# Calculated band gaps of crystals that contain selenium

Calculations were carried out with VASP at the HSE06 level for 10 crystals that contain selenium. The band gaps obtained are listed below. All structures had been relaxed previously, using r2SCAN. Unlike the other quantities, the mean atomic mass follows from the composition alone and was not obtained from the calculations.

```
crystal        structure  mean atomic mass (u)  band gap (eV)
BeCdSeS             Pmm2                  58.1          2.542
Mg4Se3O            Pm-3m                  43.8          2.485
Zn3CdSe2S2           R3m                  66.3          2.385
AlAgSiTe3Se           P1                  89.2          2.210
ZnCdSeS             Pmm2                  72.2          2.019
AlGaCu2Te2Se2         C2                  79.6          1.506
Pb3TeSe2            P2/m                 151.2          0.632
Zn2CdHg3Se6         P3m1                 109.9          0.604
GaIn3Te2Se2         F222                 103.4          0.446
Au3BiSe4            C2/m                 139.5          0.000
```

A tendency is observed for the band gap to be smaller where the mean atomic mass is higher. A departure from this tendency is seen for Pb3TeSe2 and GaIn3Te2Se2. Although the mean atomic mass of Pb3TeSe2 (151.2 u) is higher than that of GaIn3Te2Se2 (103.4 u), its band gap is larger, at 0.632 eV against 0.446 eV. The 3 crystals that contain sulfur have a mean band gap of 2.315 eV, while the mean for the others is 1.126 eV.